Calculations with rev-vdW-DF2 in VASP 6.6.1 gave the volume per atom and density of 11 crystals of space group C2/m. The table shows the results. Unlike the other columns, the mean atomic mass is not computed. It is fixed by the formula.

```
crystal      volume per atom (Å³)  mean atomic mass (u)  density (g/cm³)
Si3SnO8                       8.9                  27.6            5.118
CrCl3                        22.0                  39.6            2.994
MnFeCl4                      21.5                  42.1            3.244
SnPS3                        25.1                  49.2            3.248
ZrSn2S6                      23.0                  57.9            4.171
GeSn3O4                      17.2                  61.6            5.951
HfMoS4                       19.4                  67.1            5.750
PtMoS4                       18.5                  69.9            6.268
Pt2SnS6                      20.8                  77.9            6.217
Sn2SbAsTe4S                  29.6                 108.5            6.096
BiBr3                        35.6                 112.2            5.238
```

The density ranges from 2.994 g/cm³ for CrCl3 to 6.268 g/cm³ for PtMoS4. In most cases, a higher density comes with a higher mean atomic mass.

PtMoS4 and BiBr3 go against this trend. PtMoS4 has the higher density of the two, 6.268 g/cm³ against 5.238 g/cm³. Yet its mean atomic mass is lower: 69.9 u against 112.2 u. The volume per atom of BiBr3 is 35.6 Å³, against 18.5 Å³ for PtMoS4. This explains why BiBr3 is the less dense of the two, even with its heavier atoms.